Crystals that contain gallium: mean nearest-neighbour distance and density

The table lists the mean nearest-neighbour distance and density of 15 crystals that contain gallium, calculated with rev-vdW-DF2 in VASP.

```
crystal     structure  mean nearest-neighbour distance (Å)  density (g/cm³)
GaB2N3          P-6m2                               1.6344             3.38
GaInO2       P6_3/mmc                               2.0804             6.95
GaSe        rock salt                               2.7527             5.92
Ga4TeSe2S          Cm                               2.5460             5.13
GaInS2          P-6m2                               2.4505             4.30
GaInSe2        I4/mcm                               2.6431             5.55
AlGa2B3P6        P3m1                               2.1969             3.13
GaInBN3          P3m1                               1.9297             5.39
GaB2PN2            Cm                               1.5498             3.22
Ga2Pb2S5        P-3m1                               2.6485             6.03
GaBiSb2Te6        R3m                               3.0111             6.75
AlGaB2N4        P-6m2                               1.6808             3.09
GaBi2SbTe6         Cm                               2.9605             7.01
GaAsP2S6         P2_1                               2.1421             2.99
AlGa3B2N6        P3m1                               1.8023             4.86
```

Crystals with a higher density tend to have a larger mean nearest-neighbour distance, though not in every case. GaB2N3 runs against this: its density is higher than that of GaAsP2S6 (3.38 g/cm³ against 2.99 g/cm³), yet its mean nearest-neighbour distance is smaller (1.6344 Å against 2.1421 Å).

These calculations say nothing about whether every crystal listed can be made, and some are known only on paper.